## Table of maximum shift of a host atom and outward shift of the neighbours for nitrogen vacancies in crystals that contain nitrogen

For 7 nitrogen vacancies in crystals that contain nitrogen, the maximum shift of a host atom and outward shift of the neighbours were calculated with SevenNet-l3i5 in SevenNet and are given below.

<table>
<tr><th>crystal</th><th>crystal structure</th><th>defect</th><th>max. shift of a host atom (Å)</th><th>mean outward shift of neighbours (Å)</th></tr>
<tr><td>ZrTiN2</td><td>P4/mmm</td><td>N vacancy (next to 2 Ti and 4 Zr), cell of 31 atoms</td><td>0.009</td><td>0.002</td></tr>
<tr><td>AlGa2N3</td><td>P6_3mc</td><td>N vacancy (next to 3 Al and 1 Ga), cell of 35 atoms</td><td>0.288</td><td>-0.055</td></tr>
<tr><td>ZrSi5N8</td><td>I-4</td><td>N vacancy (next to 3 Si), cell of 27 atoms</td><td>0.193</td><td>-0.032</td></tr>
<tr><td>WN</td><td>wurtzite</td><td>N vacancy, cell of 35 atoms</td><td>0.371</td><td>-0.178</td></tr>
<tr><td>SiGe3Sn2N8</td><td>Pm</td><td>N vacancy (site 7 of 8), cell of 27 atoms</td><td>0.206</td><td>-0.162</td></tr>
<tr><td>Sc3Al2InN6</td><td>P3m1</td><td>N vacancy (site 4 of 6), cell of 47 atoms</td><td>0.080</td><td>-0.001</td></tr>
<tr><td>Si2GeN4</td><td>P2_1/m</td><td>N vacancy (site 3 of 4), cell of 27 atoms</td><td>0.399</td><td>-0.128</td></tr>
</table>

Maximum shift of a host atom and outward shift of the neighbours mostly move in opposite directions in this set. The trend does not hold for the N vacancy in AlGa2N3 compared with the N vacancy in SiGe3Sn2N8. With a maximum shift of a host atom of 0.288 Å against 0.206 Å, the N vacancy in AlGa2N3 still has the larger outward shift of the neighbours, -0.055 Å against -0.162 Å. In the table, the N vacancy in ZrTiN2 has the smallest maximum shift of a host atom, 0.009 Å, and the N vacancy in Si2GeN4 the largest, 0.399 Å.